### Density, volume per atom and formation energy of crystals that contain scandium

The following table holds calculated values. It gives the density, volume per atom and formation energy for 15 crystals that contain scandium. The calculations used PET-OMat-S in UPET 0.3.1. Unlike the other columns, the mean atomic mass does not come from the calculations. It is read off the formula.

```
crystal,structure,density (g/cm³),volume per atom (Å³),mean atomic mass (u),formation energy (eV/atom)
Sc2TaNbAg4,Pmm2,8.879,18.590,99,0.1335
ScMn2,P6_3/mmc,6.103,14.042,52,-0.1777
Sc2Ag2Sn,P4/mbm,6.712,20.996,85,-0.3632
NaSc3HgSbAs3,R3m,4.473,29.076,78,-0.4637
ScTaPd6,P4/mmm,11.372,15.778,108,-0.6826
Sc2Au2Sn,P4/mbm,9.651,20.735,121,-0.7652
Y2ScGa2InN6,Cm,6.201,12.520,47,-0.8170
Sc6In2CN,Fm-3m,4.747,18.378,53,-0.9347
Sc2AlP3,P-6m2,3.178,18.271,35,-0.9692
Sc2BN3,P3m1,3.289,12.011,24,-1.0024
Y2ScAl2GaN6,C2,5.193,11.472,36,-1.1597
Sc3Al2InN6,C2,4.978,10.777,32,-1.2550
Sc3Al3Ga2N8,Pm,3.949,12.281,29,-1.2551
Sc4GaN5,R-3m,4.744,11.186,32,-1.5707
Sc2AlN3,Cmc2_1,3.514,12.515,26,-1.6449
```

Among these crystals, the density is highest for ScTaPd6 (11.372 g/cm³). It is lowest for Sc2AlP3 (3.178 g/cm³). As a rule, a higher density goes with a higher mean atomic mass in this table. Compare Y2ScAl2GaN6 with NaSc3HgSbAs3. The density is higher for Y2ScAl2GaN6 (5.193 g/cm³ against 4.473 g/cm³). The mean atomic mass is lower for Y2ScAl2GaN6 (36 u against 78 u). This runs against the tendency. NaSc3HgSbAs3 has heavier atoms than Y2ScAl2GaN6. One might expect it to be denser. Yet its volume per atom is 29.076 Å³, while that of Y2ScAl2GaN6 is 11.472 Å³. Because density is mean atomic mass over volume per atom, the extra room makes NaSc3HgSbAs3 less dense.